## Table of mean nearest-neighbour distance and surface energy for films with (110) faces

For 13 films with (110) faces, the mean nearest-neighbour distance and surface energy were calculated with PET-MAD-S 1.6 using UPET, and the results are given below.

| crystal | crystal structure | film | mean nearest-neighbour distance (Å) | surface energy (J/m²) |
|---|---|---|---|---|
| K(110) | bcc | 7.5 Å | 4.60 | 0.11 |
| Cs2SnCl6(110) | Fm-3m | 14.6 Å | 2.71 | 0.12 |
| PbSe(110) | rock salt | 8.7 Å | 2.86 | 0.28 |
| NaBr(110) | rock salt | 4.3 Å | 2.80 | 0.29 |
| ZnSe2(110) | Pa-3 | 4.5 Å | 2.39 | 0.30 |
| LaBi2(110) | Cmce | 6.9 Å | 3.23 | 0.66 |
| MgCuSn(110) | half-Heusler | 8.7 Å | 2.63 | 1.06 |
| YScInN3(110) | I4mm | 7.0 Å | 2.25 | 1.07 |
| CuAu(110) | P4/mmm | 12.0 Å | 2.67 | 1.31 |
| HfTi2CN2(110) | I4/mmm | 4.4 Å | 2.09 | 1.65 |
| Al2Ru(110) | I4/mmm | 13.4 Å | 2.54 | 1.86 |
| ZnCu4(110) | I4/m | 4.1 Å | 2.44 | 1.94 |
| BP(110) | zinc blende | 14.4 Å | 1.94 | 2.13 |

Most crystals with a larger mean nearest-neighbour distance show a lower surface energy, although the pattern is not strict. CuAu(110) has a larger mean nearest-neighbour distance than ZnSe2(110) (2.67 Å against 2.39 Å), yet its surface energy is higher: 1.31 J/m² against 0.30 J/m². LaBi2(110) and Cs2SnCl6(110) also break the tendency: LaBi2(110) has the larger mean nearest-neighbour distance, 3.23 Å compared with 2.71 Å, while its surface energy of 0.66 J/m² is higher than the 0.12 J/m² of Cs2SnCl6(110). Almost the same mean nearest-neighbour distance (2.71 Å for Cs2SnCl6(110), 2.67 Å for CuAu(110)) goes with a clearly different surface energy (0.12 J/m² against 1.31 J/m²). The mean nearest-neighbour distance ranges from 1.94 Å for BP(110) to 4.60 Å for K(110).